# Computed maximum atomic spin moment and maximum gap near the Fermi level for phosphorus-doped crystals that contain oxygen

Using CP2K with PBE, the maximum atomic spin moment and maximum gap near the Fermi level were computed for 8 phosphorus-doped crystals that contain oxygen. The table below summarises the results. The structures used here had previously been relaxed with PBEsol.

```
crystal    crystal structure                                                            defect  max. spin moment of an atom (μB)  max. gap near the Fermi level (eV)
ZrO2                  P2_1/c                                         P-doped, cell of 24 atoms                             0.723                               1.355
Si2N2O                Cmc2_1                                         P-doped, cell of 30 atoms                             0.878                               3.201
ZrHfGe2O8                I-4                                         P-doped, cell of 24 atoms                             0.372                               1.139
ScTaO4                  Cmmm  P-doped, −3% biaxial strain in the (100) plane, cell of 24 atoms                             0.516                               0.891
GeO2                I4_1/amd                                         P-doped, cell of 30 atoms                             0.914                               0.894
Ge2N2O                Cmc2_1                                         P-doped, cell of 30 atoms                             0.880                               1.118
LuScSi2O7                 C2                                         P-doped, cell of 33 atoms                             0.795                               2.464
Si3GeO8                 Cmmm                                         P-doped, cell of 24 atoms                             0.915                               1.003
```

No clear relation between the maximum gap near the Fermi level and the maximum atomic spin moment was apparent in this table. Of the crystals in the table, P-doped Si2N2O had the largest maximum gap near the Fermi level, at 3.201 eV, and P-doped ScTaO4 the smallest, at 0.891 eV. Although their maximum gap near the Fermi level was almost identical, 1.139 eV for P-doped ZrHfGe2O8 and 1.118 eV for P-doped Ge2N2O, the two differed clearly in maximum atomic spin moment, with 0.372 μB against 0.880 μB. Splitting the table gave a mean maximum gap near the Fermi level of 2.223 eV for the 3 crystals that contain silicon and of 1.079 eV for the others.